For 10 crystals of space group P-6m2 that contain arsenic I ran PBEsol calculations in SIESTA. The table shows the resulting lattice parameter a, density and formation energy. The mean atomic mass column comes straight from the chemical formula, not from the calculations.

| crystal | a (Å) | mean atomic mass (u) | density (g/cm³) | formation energy (eV/atom) |
|---|---|---|---|---|
| V4AsPC2 | 3.06 | 41.7 | 6.130 | -0.72 |
| Co4AsC2Cl | 3.00 | 46.3 | 7.159 | 0.08 |
| Mg2Cu2AsP | 4.01 | 46.9 | 4.796 | -0.31 |
| Ca3TiAs2C | 3.71 | 47.1 | 3.515 | -0.42 |
| Ca3VAs2C | 3.69 | 47.6 | 3.642 | -0.31 |
| Ca2Cu2AsP | 4.09 | 52.2 | 4.628 | -0.86 |
| SrLiAs | 4.37 | 56.5 | 3.985 | -1.02 |
| Al2SbAs | 3.81 | 62.7 | 5.010 | -0.12 |
| Ca3HfAs2C | 4.09 | 65.8 | 4.649 | -0.51 |
| BaLiAs | 4.50 | 73.1 | 4.607 | -1.03 |

I get the largest lattice parameter a for BaLiAs, 4.50 Å, and the smallest lattice parameter a for Co4AsC2Cl, 3.00 Å. Crystals with a higher mean atomic mass mostly have a larger lattice parameter a as well, though not in every case. I'd point to Ca3VAs2C and Mg2Cu2AsP as one exception. The mean atomic mass is 47.6 u for Ca3VAs2C and 46.9 u for Mg2Cu2AsP, while the lattice parameter a is 3.69 Å for Ca3VAs2C and 4.01 Å for Mg2Cu2AsP, so the lattice parameter a of Ca3VAs2C is smaller despite its higher mean atomic mass. Averaged over the 5 crystals that contain carbon, the lattice parameter a is 3.51 Å. For the rest it is 4.16 Å.